For 6 crystals of space group C2/c that contain oxygen, we collect here the effective electron mass and density as obtained from rev-vdW-DF2 calculations carried out in VASP 6.6.1.

```
crystal	electron mass (mₑ)	density (g/cm³)
RuO4	2.444	3.58
OsO4	2.384	5.35
FeO4	1.947	3.02
CrHg2O4	0.741	7.38
Hg2MoO4	0.563	8.06
Hg2WO4	0.548	9.32
```

- In terms of density, the table spans from FeO4, at 3.02 g/cm³, up to Hg2WO4, at 9.32 g/cm³.
- A higher density generally goes along with a smaller effective electron mass in this set.
- Among the departures from this tendency is RuO4. Its density of 3.58 g/cm³ exceeds the 3.02 g/cm³ of FeO4, whereas its effective electron mass (2.444 mₑ) is larger than the 1.947 mₑ found for FeO4.
- For the 3 entries that contain mercury, the mean density comes to 8.25 g/cm³. The other entries average 3.98 g/cm³.